**Outward shift of the neighbours and maximum shift of a host atom computed for a set of point defects in crystals that contain aluminium**

Below are the outward shift of the neighbours and maximum shift of a host atom of 6 point defects in crystals that contain aluminium. They were calculated with Quantum ESPRESSO, using PBEsol.

```
crystal   crystal structure                                                                        defect  mean outward shift of neighbours (Å)  max. shift of a host atom (Å)
Al2GaN3               P-3m1                           N vacancy (next to 3 Al and 3 Ga), cell of 23 atoms                                 -0.02                           0.08
AlCuTe2               P-3m1                                                  Cu vacancy, cell of 35 atoms                                  0.00                           0.12
Al3BAs4                 R3m                                    As vacancy (site 4 of 4), cell of 31 atoms                                 -0.23                           0.27
Al3GaO6                  R3                                     O vacancy (site 1 of 2), cell of 39 atoms                                 -0.07                           0.52
TiAlIrRu               Cmm2  Ir-on-Ru antisite, +3.6% biaxial strain in the (110) plane, cell of 32 atoms                                  0.02                           0.02
GaAlSb2                  Pm                                    Sb vacancy (site 3 of 6), cell of 23 atoms                                 -0.27                           0.80
```

Of all entries, the maximum shift of a host atom of the Sb vacancy in GaAlSb2 was largest (0.80 Å), and that of the Ir-on-Ru antisite in TiAlIrRu was smallest (0.02 Å). A larger outward shift of the neighbours generally went together with a smaller maximum shift of a host atom.

The Cu vacancy in AlCuTe2 and the N vacancy in Al2GaN3 did not follow this tendency. The Cu vacancy in AlCuTe2 had the larger outward shift of the neighbours of the two (0.00 Å against -0.02 Å), but its maximum shift of a host atom of 0.12 Å was larger than the 0.08 Å of the N vacancy in Al2GaN3. The 3 crystals that contain gallium had a mean maximum shift of a host atom of 0.47 Å, the others one of 0.14 Å.